# Crystals of two elements: volume per atom and density

The table listed the volume per atom and density of 9 crystals of two elements, calculated with r2SCAN in VASP. Mean atomic masses were taken from the composition given by each formula and were not part of the calculated results.

| crystal | structure | volume per atom (Å³) | density (g/cm³) | mean atomic mass (u) |
|---|---|---|---|---|
| CO2 | I-42d | 7.6 | 3.2 | 14.7 |
| SiC | NiAs type | 8.3 | 4.0 | 20.0 |
| TiAl3 | P1 | 15.5 | 3.5 | 32.2 |
| Hf3Au | Cu3Au type | 20.1 | 15.1 | 183.1 |
| KPt | WC type | 20.2 | 9.6 | 117.1 |
| ZnSe2 | Pa-3 | 20.9 | 5.9 | 74.4 |
| SiSn2 | P6/mmm | 23.9 | 6.2 | 88.5 |
| Y2Sn | P6_3/mmc | 27.6 | 5.9 | 98.8 |
| CdTe | P6/mmm | 31.6 | 6.3 | 120.0 |

The crystals with the higher mean atomic mass generally also had the larger volume per atom. Compared with SiSn2, Hf3Au had a higher mean atomic mass, 183.1 u against 88.5 u, but a smaller volume per atom, 20.1 Å³ against 23.9 Å³, contrary to the tendency.